**Calculated net spin moment per atom and density of states near the Fermi level of films with (100) faces**

Table contents: net spin moment per atom and density of states near the Fermi level of 7 films with (100) faces, from PBE+rVV10L calculations performed with VASP 6.6.1. Structural relaxation was performed with PBEsol before the property calculations.

| crystal | crystal structure | film | net moment per atom (μB) | DOS within 0.2 eV of the Fermi level (states/eV per atom) |
|---|---|---|---|---|
| Fe3NiRu(100) | – | 12 Å, Ru at the surface | 1.6 | 1.39 |
| Fe4Ni(100) | – | 12 Å, Fe at the surface | 2.2 | 1.09 |
| VNi4Si2Ge(100) | – | 9 Å, V at the surface | 0.3 | 0.67 |
| Ni3PdPt2(100) | – | 8 Å, Pt at the surface | 0.5 | 1.47 |
| Ni5Pd(100) | – | 8 Å, Ni at the surface | 0.6 | 1.65 |
| FeCo(100) | Cmmm | 8.4 Å | 2.2 | 1.01 |
| VPd3(100) | I4/mmm | 7.6 Å | 0.2 | 1.01 |

For the subset of 3 crystals that contain iron, the mean net spin moment per atom is 2.0 μB. For the remaining crystals it is 0.4 μB. Density of states near the Fermi level varies independently of net spin moment per atom across the listed crystals, as far as the table shows.